The table lists the substitution energy, distance to the site's neighbours and change in volume per atom of 8 phosphorus-doped crystals, calculated with rVV10 in the unnamed code.

| crystal | crystal structure | defect | substitution energy (eV) | mean distance to neighbours (Å) | change in volume (%) |
|---|---|---|---|---|---|
| MoO3 | P2_1/m | P-doped, cell of 32 atoms | 4.7 | 1.658 | 7.79 |
| C | R-3m | P-doped, cell of 64 atoms | 3.4 | 1.719 | 3.78 |
| Zn2In2S5 | R3m | P-doped, cell of 36 atoms | 2.1 | 2.282 | 0.08 |
| GeBiTe3 | P-31m | P-doped, cell of 30 atoms | 1.0 | 2.351 | -2.04 |
| WMo2Te4Se2 | P-6m2 | P-doped, cell of 36 atoms | 0.3 | 2.394 | -1.13 |
| NbMoS4 | Cm | P-doped, cell of 36 atoms | 1.9 | 2.460 | -0.18 |
| TaSe2 | P-6m2 | P-doped, cell of 36 atoms | 1.2 | 2.472 | -0.47 |
| GeBi2Te4 | R-3m | P-doped, cell of 28 atoms | 1.1 | 2.776 | -2.30 |

Substitution energy ranges from 0.3 eV for P-doped WMo2Te4Se2 to 4.7 eV for P-doped MoO3. Where the change in volume per atom is larger, the substitution energy is mostly higher too. P-doped WMo2Te4Se2 goes against this: its change in volume per atom is larger than that of P-doped GeBi2Te4 (-1.13 % against -2.30 %), yet its substitution energy is lower (0.3 eV against 1.1 eV). Averaged over the 3 crystals that contain tellurium, the substitution energy is 0.8 eV. For the remaining crystals it is 2.7 eV. The energies are for neutral defects, with the pure elements as the source and sink of atoms.